Table of formation energy, density and lattice parameter a for crystals of space group Fd-3m that contain oxygen

This table gives formation energy, density and lattice parameter a for 6 crystals of space group Fd-3m that contain oxygen. They were computed in GPAW 26.7.0 at the LDA level. Mean atomic masses come from the formulas, not from the calculations.

```
crystal   formation energy (eV/atom)  density (g/cm³)   a (Å)  mean atomic mass (u)
CsW2O6                       -2.5366            7.439  10.213                  66.3
SnO2                         -1.4373            3.008   8.731                  50.2
CsAlO2                       -2.8252            4.869   8.060                  48.0
Sc2Si2O7                     -3.5264            4.375   9.219                  23.5
Al2Si2O7                     -2.9873            4.083   8.974                  20.2
SiO2                         -3.0087            1.949   7.426                  20.0
```

A higher formation energy is, as a rule, accompanied by a higher mean atomic mass. SnO2 and CsW2O6 go against this tendency. The formation energy of SnO2 is higher (-1.4373 eV/atom against -2.5366 eV/atom), yet its mean atomic mass is lower: 50.2 u against 66.3 u. At -1.4373 eV/atom, the formation energy of SnO2 is the highest in the table. The lowest is that of Sc2Si2O7, at -3.5264 eV/atom. The mean formation energy is -3.1741 eV/atom for the 3 crystals that contain silicon and -2.2664 eV/atom for the others.

Measured volumes are usually slightly larger than those from LDA, and measured densities slightly lower.